Using the unnamed code with PBEsol, minimum direct gap and transverse speed of sound were calculated for 6 crystals that contain gallium. The table gives the results.

```
crystal      structure  minimum direct gap (eV)  transverse speed of sound (km/s)
GaInO3             R-3                    1.876                             3.286
GaP               R-3m                    1.145                             3.557
Al5Ga3As4P4         Cm                    0.380                             3.361
Sc2Ga5InN8       P-42m                    2.044                             3.493
ZnAlGaO4          Imma                    3.224                             4.124
AlGaSbP           Pmm2                    0.341                             2.955
```

- At 4.124 km/s, the transverse speed of sound of ZnAlGaO4 is the highest in the set, while AlGaSbP sits at the bottom with 2.955 km/s.
- Sorting by minimum direct gap puts the crystals roughly, but not strictly, in order of rising transverse speed of sound.
- GaInO3 and GaP go against this: GaInO3 has the larger minimum direct gap (1.876 eV against 1.145 eV), yet its transverse speed of sound is lower, 3.286 km/s against 3.557 km/s.
- Averaged over the 3 crystals that contain phosphorus, the transverse speed of sound is 3.291 km/s, against 3.634 km/s for the rest.